The following table gives the mean nearest-neighbour distance and surface energy of 17 films that contain tin. Every value in it was calculated with SevenNet-l3i5 in SevenNet 0.13.0.

```
crystal,crystal structure,film,mean nearest-neighbour distance (Å),surface energy (J/m²)
Sn2TeSe(11-20),R-3m,6.5 Å,2.95,0.40
Mg2Sn(111),antifluorite,15.6 Å,2.92,0.36
AuSn4(001),Ccce,10.0 Å,2.82,0.29
SnPbTeS(11-20),R3m,6.5 Å,2.78,0.34
LiAuSn(11-20),P6_3/mmc,4.7 Å,2.72,0.42
CuAu3Sn4(100),C2/m,5.4 Å,2.68,0.56
CoRu2Sn(110),Heusler,4.4 Å,2.61,1.46
MgSnAs2(11-20),R3m,8.7 Å,2.59,0.40
Ni3Sn4(110),C2/m,3.9 Å,2.56,0.85
ThCo2Sn2(100),P4/nmm,8.8 Å,2.55,0.89
CdSnO3(001),C2/m,7.0 Å,2.07,0.84
SnO2(100),rutile,7.2 Å,2.05,1.09
CuSnO2(100),P4/nmm,7.6 Å,2.04,0.45
GeSn2N4(010),P2_1/m,5.0 Å,1.93,1.52
Mg2SnO4(010),Pbam,4.9 Å,1.93,0.92
VSnO4(100),Cmmm,6.5 Å,1.91,0.79
SnSiO4(100),Pmn2_1,8.9 Å,1.82,1.04
```

Of the crystals in the table, Sn2TeSe(11-20) has the largest mean nearest-neighbour distance (2.95 Å) and SnSiO4(100) the smallest (1.82 Å). As a rough rule, the larger the mean nearest-neighbour distance, the lower the surface energy, with some exceptions.

I would point to CoRu2Sn(110) and VSnO4(100) as a case that goes against this. Although CoRu2Sn(110) has the larger mean nearest-neighbour distance (2.61 Å, compared with 1.91 Å), its surface energy (1.46 J/m²) is higher than that of VSnO4(100) (0.79 J/m²). A near match in mean nearest-neighbour distance, 1.93 Å for GeSn2N4(010) and 1.91 Å for VSnO4(100), does not carry over to the surface energy, which is 1.52 J/m² and 0.79 J/m².